**Minimum optical phonon frequency, formation energy and elastic constant C13 of crystals of space group P3m1**

For this table we took 9 crystals of space group P3m1 and ran MACE-MPA-0 calculations in MACE 0.3.16 to get their minimum optical phonon frequency, formation energy and elastic constant C13. The mean atomic mass column came from the formulas, not from the calculations.

```
crystal	mean atomic mass (u)	min. optical phonon at Γ (cm⁻¹)	formation energy (eV/atom)	C13 (GPa)
In3NiAg2Au9	159	15	-0.02	66.41
Zn6Cd2Se3S5	63	19	-0.72	34.33
ZnCd2HgO4	69	21	-1.00	78.46
MgZn5TeS5	53	23	-0.77	36.12
V3Ge2Sn2C3	57	31	0.51	78.31
MgVN2	26	84	-0.85	81.52
V3Co2NiSi3	46	85	-0.24	105.06
TaNbWP3	92	88	-0.76	159.00
HfTiVN3	53	108	-1.54	172.06
```

We saw elastic constant C13 follow minimum optical phonon frequency in the main, so that a higher minimum optical phonon frequency usually went with a higher elastic constant C13. Take Zn6Cd2Se3S5 and In3NiAg2Au9. Zn6Cd2Se3S5 had a higher minimum optical phonon frequency (19 cm⁻¹ vs. 15 cm⁻¹) but a lower elastic constant C13 (34.33 GPa vs. 66.41 GPa), which went against the trend.